The table lists surface energy and mean nearest-neighbour distance for 10 films that contain iron, calculated with EAM in LAMMPS.

| crystal | crystal structure | film | surface energy (J/m²) | mean nearest-neighbour distance (Å) |
|---|---|---|---|---|
| FeCo(010) | P2_1/m | 4.0 Å | 1.8 | 2.4076 |
| Fe2CoNi(110) | Pmmm | 4.1 Å | 1.6 | 2.4114 |
| FePt(110) | P4/mmm | 9.5 Å | 2.7 | 2.5860 |
| FeNi2Pd(100) | I4/mmm | 7.3 Å | 1.7 | 2.5344 |
| Fe3NiPdPt(010) | Amm2 | 3.7 Å | 2.1 | 2.5347 |
| FeNi2(110) | I4/mmm | 8.7 Å | 1.9 | 2.4317 |
| FeMo2(11-20) | CdI2 type | 4.3 Å | 2.0 | 2.5508 |
| Fe5Ni2(100) | C2/m | 8.2 Å | 1.7 | 2.4667 |
| Fe3Ni2Pt(100) | Cmmm | 7.3 Å | 2.1 | 2.4865 |
| Fe5Co2Ni3(110) | P2/m | 8.5 Å | 1.9 | 2.4123 |

The surface energy ranges from 1.6 J/m² for Fe2CoNi(110) to 2.7 J/m² for FePt(110). In most pairs of crystals, the one with the higher surface energy also has the larger mean nearest-neighbour distance. A departure from this pattern is seen for FeNi2(110) and FeNi2Pd(100). Their surface energies are 1.9 J/m² and 1.7 J/m², so FeNi2(110) has the higher surface energy, but the mean nearest-neighbour distances are 2.4317 Å and 2.5344 Å, so the mean nearest-neighbour distance of FeNi2(110) is smaller. The 3 crystals that contain platinum have a mean surface energy of 2.3 J/m², compared with 1.8 J/m² for the others.